## Calculated surface energy and work function of films with (110) faces that contain silver

Calculated values of surface energy and work function are given for 8 films with (110) faces that contain silver. All calculations were carried out in GPAW at the PBEsol level.

| crystal | crystal structure | film | surface energy (J/m²) | work function (eV) |
|---|---|---|---|---|
| AgSe(110) | zinc blende | 12.4 Å | 0.3 | 5.9 |
| LiAg(110) | CsCl type | 13.2 Å | 0.7 | 3.5 |
| Li2CdAg(110) | F-43m | 6.9 Å | 0.8 | 3.7 |
| Al2CuAg(110) | P4mm | 4.0 Å | 1.2 | 4.4 |
| Ni2AgSn(110) | Heusler | 8.6 Å | 1.3 | 4.7 |
| LuYAgOs(110) | F-43m | 9.7 Å | 1.4 | 3.6 |
| AlCoAgPt(110) | F-43m | 6.4 Å | 1.6 | 4.9 |
| AgRu3(110) | P4/mmm | 3.8 Å | 2.6 | 4.9 |

No tendency linking the surface energy to the work function could be identified from these data.